Values of ionisation energy, electron affinity and band gap across films with (11-20) faces

The table below holds the ionisation energy, electron affinity and band gap of 12 films with (11-20) faces, obtained from PBEsol calculations performed in VASP.

<table>
<tr><th>crystal</th><th>crystal structure</th><th>film</th><th>ionisation energy (eV)</th><th>electron affinity (eV)</th><th>band gap (eV)</th></tr>
<tr><td>La2ScAlO6(11-20)</td><td>R-3</td><td>5.6 Å</td><td>5.877</td><td>2.06</td><td>3.81</td></tr>
<tr><td>HfSiC2(11-20)</td><td>R3m</td><td>9.9 Å</td><td>3.782</td><td>3.01</td><td>0.77</td></tr>
<tr><td>AlB3N4(11-20)</td><td>P3m1</td><td>5.4 Å</td><td>5.545</td><td>3.08</td><td>2.46</td></tr>
<tr><td>MgZn3S4(11-20)</td><td>P3m1</td><td>7.7 Å</td><td>6.233</td><td>3.40</td><td>2.83</td></tr>
<tr><td>LaGaO3(11-20)</td><td>R-3c</td><td>11.1 Å</td><td>6.284</td><td>3.50</td><td>2.78</td></tr>
<tr><td>CdPbSeS(11-20)</td><td>R3m</td><td>6.0 Å</td><td>5.012</td><td>3.61</td><td>1.40</td></tr>
<tr><td>MgPbSeS(11-20)</td><td>R3m</td><td>6.0 Å</td><td>4.542</td><td>3.66</td><td>0.89</td></tr>
<tr><td>Hf2AgN3(11-20)</td><td>R-3m</td><td>4.9 Å</td><td>4.059</td><td>3.85</td><td>0.21</td></tr>
<tr><td>ZnCdHgSe3(11-20)</td><td>P3m1</td><td>4.2 Å</td><td>5.650</td><td>3.93</td><td>1.72</td></tr>
<tr><td>Be2CdHgS4(11-20)</td><td>P3m1</td><td>5.6 Å</td><td>6.006</td><td>3.94</td><td>2.07</td></tr>
<tr><td>MgCd3Te2S2(11-20)</td><td>R3m</td><td>10.8 Å</td><td>5.449</td><td>4.15</td><td>1.30</td></tr>
<tr><td>GaBP2(11-20)</td><td>P3m1</td><td>7.0 Å</td><td>5.177</td><td>4.29</td><td>0.89</td></tr>
</table>

Crystals with a larger band gap tend to have a higher ionisation energy as well. The trend does not hold for La2ScAlO6(11-20) and LaGaO3(11-20). Although the band gap of La2ScAlO6(11-20) is larger (3.81 eV versus 2.78 eV), its ionisation energy, 5.877 eV, is lower than that of LaGaO3(11-20), 6.284 eV. Among these crystals, the band gap of La2ScAlO6(11-20) is largest, at 3.81 eV. That of Hf2AgN3(11-20) is smallest, at 0.21 eV.